Table of crystals of three elements with their minimum direct gap, effective electron mass, mean nearest-neighbour distance and density

This covers 14 crystals of three elements. The minimum direct gap, effective electron mass, mean nearest-neighbour distance and density in the table were all obtained from r2SCAN calculations in VASP 6.6.1.

```
crystal,minimum direct gap (eV),electron mass (mₑ),mean nearest-neighbour distance (Å),density (g/cm³)
Ga3InAs4 (I-42m),0.61,0.037,2.48,5.370
AlInAs2 (I-42d),1.30,0.082,2.50,4.761
SrMgS2 (P4/mmm),2.25,0.226,2.85,3.140
K4CdAs2 (R-3m),1.06,0.257,3.00,2.584
GaB3P4 (Cm),1.05,0.326,2.01,3.455
AuIrS2 (R-3m),1.64,0.383,2.32,9.759
NaSbO3 (R-3),3.73,0.408,2.05,4.960
Li2HCl (R-3m),4.69,0.477,2.31,1.611
Si2PN3 (P2_1),2.75,0.543,1.65,3.302
Si3GeO8 (P3),5.51,0.607,1.62,2.441
TaVO5 (Pnma),2.53,0.726,1.76,4.477
Ge3SnO7 (C2),2.56,0.870,1.81,5.640
LaTaO4 (Cmc2_1),3.93,1.513,2.02,7.749
TiSiO4 (P321),4.18,2.442,1.69,2.099
```

Crystals with a larger effective electron mass mostly have a larger minimum direct gap as well, though not in every case. Ge3SnO7 doesn't fit that tendency. Its effective electron mass is larger than that of Li2HCl (0.870 mₑ against 0.477 mₑ), yet its minimum direct gap is smaller (2.56 eV against 4.69 eV).

A further case is TaVO5 versus NaSbO3: with 0.726 mₑ against 0.408 mₑ, TaVO5 has a larger effective electron mass, but with 2.53 eV against 3.73 eV, its minimum direct gap is smaller. Taking the 3 crystals that contain arsenic as one group, their mean minimum direct gap is 0.99 eV, while the other crystals average 3.17 eV.